The following table contains calculated values: the formation energy and mean nearest-neighbour distance of 10 crystals of four elements, obtained with PBE in VASP.

| crystal | formation energy (eV/atom) | mean nearest-neighbour distance (Å) |
|---|---|---|
| LaYSi2O7 (C2) | −3.2309 | 1.7685 |
| TiNbW2O8 (Cmmm) | −2.3352 | 1.9978 |
| GaSbTe2Se (Imm2) | −0.0786 | 2.9638 |
| Al3GaB2N6 (Cm) | −0.8389 | 1.6978 |
| Ta2WMoSi8 (C222) | −0.3541 | 2.5328 |
| Pd4As3PBr4 (P1) | −0.1915 | 2.4058 |
| HfNbCN (P4/mmm) | −1.1616 | 2.2486 |
| ZrNb2Pb3O9 (Pmm2) | −2.1646 | 2.1585 |
| AlGa6InN8 (P-42m) | −0.4855 | 1.9638 |
| NiOs3Sb3As5 (Pm) | −0.0992 | 2.5138 |

On the whole, the crystals with the higher formation energy are also those with the larger mean nearest-neighbour distance. Not every pair follows this pattern. For Al3GaB2N6 the formation energy is −0.8389 eV/atom and for TiNbW2O8 it is −2.3352 eV/atom, so Al3GaB2N6 has the higher formation energy, yet the mean nearest-neighbour distance of Al3GaB2N6, 1.6978 Å, is smaller than the 1.9978 Å of TiNbW2O8.